This page collects calculated density, mean nearest-neighbour distance and formation energy for 9 crystals that contain nitrogen. The calculations used r2SCAN in the unnamed plane-wave code.

```
crystal	structure	density (g/cm³)	mean nearest-neighbour distance (Å)	formation energy (eV/atom)
Sc3Al2N5	C2/m	4.198	2.078	-1.77
Ti4Mo3N7	C2/m	7.023	2.086	-1.27
Zr3AlN	Cmcm	5.973	2.395	-1.11
Ta2WCN2	Amm2	15.177	2.208	-0.90
Sr3Mg3N4	P2/m	3.547	2.193	-0.68
Ga3InAsN3	Amm2	6.144	2.030	-0.28
Al3GaP2N2	I4/mmm	3.942	2.295	-0.13
AlGa4Sb4N	R3m	5.347	2.440	-0.04
ZnSnN2	R3m	6.480	2.041	0.03
```

The density does not follow the formation energy in any obvious way. Averaged over the 3 crystals that contain gallium, the formation energy is −0.15 eV/atom. For the rest it is −0.95 eV/atom. Of all entries, ZnSnN2 has the highest formation energy, 0.03 eV/atom. Sc3Al2N5 has the lowest one, −1.77 eV/atom.